### Computed values for crystals of space group P3m1: lattice parameter a, isotopically pure lattice thermal conductivity at 300 K and formation energy

This table gives calculated values of the lattice parameter a, isotopically pure lattice thermal conductivity at 300 K and formation energy for 7 crystals of space group P3m1. The calculations were carried out with PBEsol in the unnamed plane-wave code. The mean atomic mass is not a result of the calculations. It follows directly from the chemical formula.

| crystal | a (Å) | lattice thermal conductivity at 300 K, single isotopes (W/(m K)) | mean atomic mass (u) | formation energy (eV/atom) |
|---|---|---|---|---|
| SiGe2Pb3 | 4.4384 | 13 | 132.5 | 0.344 |
| SiGe2C3 | 3.1792 | 327 | 34.9 | 0.166 |
| SiGe2Sn3 | 4.2958 | 33 | 88.2 | 0.068 |
| GaIn5Sb6 | 4.5520 | 8 | 114.5 | -0.055 |
| GaIn5N6 | 3.4775 | 52 | 60.7 | -0.055 |
| GaIn5As6 | 4.2442 | 13 | 91.1 | -0.188 |
| GaIn5P6 | 4.0955 | 36 | 69.1 | -0.215 |

The isotopically pure lattice thermal conductivity at 300 K and the lattice parameter a tend to move in opposite directions: most crystals with a higher isotopically pure lattice thermal conductivity at 300 K have a smaller lattice parameter a. A case that does not fit is that of SiGe2Sn3 and GaIn5As6. The isotopically pure lattice thermal conductivity at 300 K is 33 W/(m K) for SiGe2Sn3 and 13 W/(m K) for GaIn5As6, and the lattice parameter a is 4.2958 Å and 4.2442 Å, so the crystal with the higher isotopically pure lattice thermal conductivity at 300 K here has the larger lattice parameter a. The 4 crystals that contain indium have a mean isotopically pure lattice thermal conductivity at 300 K of 27 W/(m K), compared with 124 W/(m K) for the others.